### Calculated volume per atom, formation energy, bulk modulus and Young's modulus of crystals of four elements

We list below the volume per atom, formation energy, bulk modulus and Young's modulus of 15 crystals of four elements. None of these numbers is measured: all come from PET-MAD-S 1.6+D3(BJ) calculations run in UPET.

```
crystal       structure  volume per atom (Å³)  formation energy (eV/atom)  bulk modulus (GPa)  Young's modulus (GPa)
YAlGaN3              Cc                  12.7                     -1.3990                 173                    197
Mo2TeSe2S           R3m                  21.0                     -0.6865                  41                     67
Al7InAs2P6           C2                  21.4                     -0.6352                  76                    108
Al5In3As2P6          C2                  22.6                     -0.5468                  72                     96
SiSnSe3S           P3m1                  22.8                     -0.3993                  37                     51
Be2HgTe2Se         Imm2                  24.2                     -0.3988                  56                     75
Ga6TeSe3S2           Cm                  24.4                     -0.6759                  31                     48
ZnCd3Br2Cl6        P3m1                  24.7                     -1.3511                  24                     29
Bi2Sb2Se3S3          Pm                  26.4                     -0.3847                  37                     53
Al4Te2SeS          P31m                  27.3                     -0.6320                  24                     38
ZnIn4CdSe8           C2                  27.7                     -0.7272                  34                     46
Ca2Mg4Bi3Sb          Cm                  29.2                     -0.7557                  37                     61
AlGaIn2Sb4           Cm                  31.4                     -0.2030                  47                     61
Bi2Sb4Te7Se2         Cm                  32.2                     -0.2198                  29                     41
Mg5Hg2Te6Se        Imm2                  32.4                     -0.8616                  40                     37
```

We find no clear connection between the formation energy and the volume per atom of these crystals. The formation energy is highest for AlGaIn2Sb4, at -0.2030 eV/atom, and lowest for YAlGaN3, at -1.3990 eV/atom. The mean formation energy is -0.3908 eV/atom for the 4 crystals that contain antimony and -0.7558 eV/atom for all the others.